The maximum gap near the Fermi level and defect formation energy of 8 tellurium vacancies in crystals that contain selenium were calculated with PBE, using CP2K, and are collected in the table.

```
crystal      crystal structure                                                defect  max. gap near the Fermi level (eV)  defect formation energy (eV)
BiSb3Te3Se3                 P1  Te vacancy (next to 1 Bi and 2 Sb), cell of 29 atoms                                 0.2                          1.20
Sb4Te5Se                     –     Te vacancy (site 2 of 3), sheet, cell of 19 atoms                                 0.3                          1.23
GaSb3Te4Se2                  –     Te vacancy (site 2 of 4), sheet, cell of 19 atoms                                 0.4                          1.00
BiSbTe2Se                    –    Te vacancy (next to 3 Sb), sheet, cell of 34 atoms                                 0.4                          1.44
Sb2TeSeS                     –     Te vacancy (3-fold site), sheet, cell of 19 atoms                                 0.4                          1.11
CdHgTeSe                   R3m                          Te vacancy, cell of 27 atoms                                 0.7                          1.30
Cd2TeSe                  P-4m2                          Te vacancy, cell of 31 atoms                                 0.9                          2.31
WTeSe                        –                   Te vacancy, sheet, cell of 35 atoms                                 1.1                          1.65
```

The smallest maximum gap near the Fermi level in the table is that of the Te vacancy in BiSb3Te3Se3 (0.2 eV), and the largest maximum gap near the Fermi level is that of the Te vacancy in WTeSe (1.1 eV). Crystals with a larger maximum gap near the Fermi level tend to have a higher defect formation energy. Comparing the Te vacancy in GaSb3Te4Se2 with the Te vacancy in BiSb3Te3Se3 gives a counterexample. The maximum gap near the Fermi level of the Te vacancy in GaSb3Te4Se2 (0.4 eV) exceeds that of the Te vacancy in BiSb3Te3Se3 (0.2 eV), while the defect formation energy of the Te vacancy in GaSb3Te4Se2 (1.00 eV) is lower than that of the Te vacancy in BiSb3Te3Se3 (1.20 eV). A mean maximum gap near the Fermi level of 0.3 eV is found for the 5 crystals that contain antimony, against 0.9 eV for the rest. The defects considered carry no charge, and the energies refer to exchange of atoms with the pure elements.